## Shear modulus and lattice parameter a across crystals of space group Pm-3 that contain nickel

The table below lists shear modulus and lattice parameter a for 10 crystals of space group Pm-3 that contain nickel, all calculated with PET-OMat-S in UPET.

| crystal | shear modulus (GPa) | a (Å) |
|---|---|---|
| Zr6ZnNi | 25 | 5.4516 |
| Ti6AlNi | 45 | 5.0249 |
| Ti6ZnNi | 49 | 4.9971 |
| Nb6ZnNi | 63 | 5.1446 |
| Ta6AlNi | 81 | 5.1434 |
| Ta6ZnNi | 81 | 5.1330 |
| ZnNiW6 | 86 | 4.9675 |
| CoNiMo6 | 91 | 4.8765 |
| NiRuMo6 | 93 | 4.9271 |
| Mn6FeNi | 93 | 4.4273 |

On the whole, crystals with a larger lattice parameter a have a lower shear modulus, though not every pair follows this. Compare Ta6AlNi with Ti6ZnNi: lattice parameter a is 5.1434 Å and 4.9971 Å, shear modulus is 81 GPa and 49 GPa. So Ta6AlNi has the larger lattice parameter a but the higher shear modulus. A close match in lattice parameter a doesn't mean a close shear modulus. Compare Ti6ZnNi (4.9971 Å, 49 GPa) with ZnNiW6 (4.9675 Å, 86 GPa).